Table of maximum shift of a host atom, defect formation energy and outward shift of the neighbours for point defects in crystals that contain tantalum

VASP 6.6.1 calculations with PBE+D3(BJ) gave the maximum shift of a host atom, defect formation energy and outward shift of the neighbours of the 9 point defects in crystals that contain tantalum in the table.

```
crystal     crystal structure                                             defect  max. shift of a host atom (Å)  defect formation energy (eV)  mean outward shift of neighbours (Å)
TaMo3Se2S6               P3m1         Mo vacancy (site 3 of 3), cell of 35 atoms                           0.26                         6.758                                 0.105
Ta2PdS6                  C2/m          S vacancy (site 2 of 3), cell of 26 atoms                           0.17                         2.800                                 0.079
TaMo3Te3S5                 Pm  Ta-on-Te antisite (site 1 of 3), cell of 24 atoms                           0.29                         2.297                                −0.121
TaSnSe4                  P2/m                       Sn vacancy, cell of 23 atoms                           0.21                         2.037                                −0.077
TaNbTe2S2               P-6m2                       Te vacancy, cell of 23 atoms                           0.28                         1.936                                −0.247
Ta2Se                  P4/nmm         Ta vacancy (8-fold site), cell of 23 atoms                           0.16                         1.235                                −0.061
TaWSe2S2                P-6m2                 W-on-Ta antisite, cell of 24 atoms                           0.05                         0.555                                −0.030
TaMoSe4                 P-6m2                Mo-on-Ta antisite, cell of 24 atoms                           0.04                         0.319                                −0.030
TaW3Se8                  Pmm2   Ta-on-W antisite (site 1 of 3), cell of 24 atoms                           0.05                        −0.666                                 0.029
```

Sorting by defect formation energy roughly sorts by maximum shift of a host atom as well, with larger maximum shifts of a host atom mostly among crystals of higher defect formation energy. The tendency fails for the S vacancy in Ta2PdS6 compared with the Te vacancy in TaNbTe2S2. Its defect formation energy is higher (2.800 eV against 1.936 eV), but its maximum shift of a host atom is smaller (0.17 Å against 0.28 Å).

Compared with the Ta-on-Te antisite in TaMo3Te3S5, the Mo vacancy in TaMo3Se2S6 too combines a higher defect formation energy (6.758 eV against 2.297 eV) with a smaller maximum shift of a host atom (0.26 Å against 0.29 Å). Mean maximum shift of a host atom: 0.13 Å for the 6 crystals that contain selenium, 0.25 Å for the remaining ones. The Ta-on-Te antisite in TaMo3Te3S5 has the largest maximum shift of a host atom in the table (0.29 Å), and the Mo-on-Ta antisite in TaMoSe4 has the smallest maximum shift of a host atom (0.04 Å). Only neutral defects are considered, and the atoms removed or added are exchanged with the pure elements.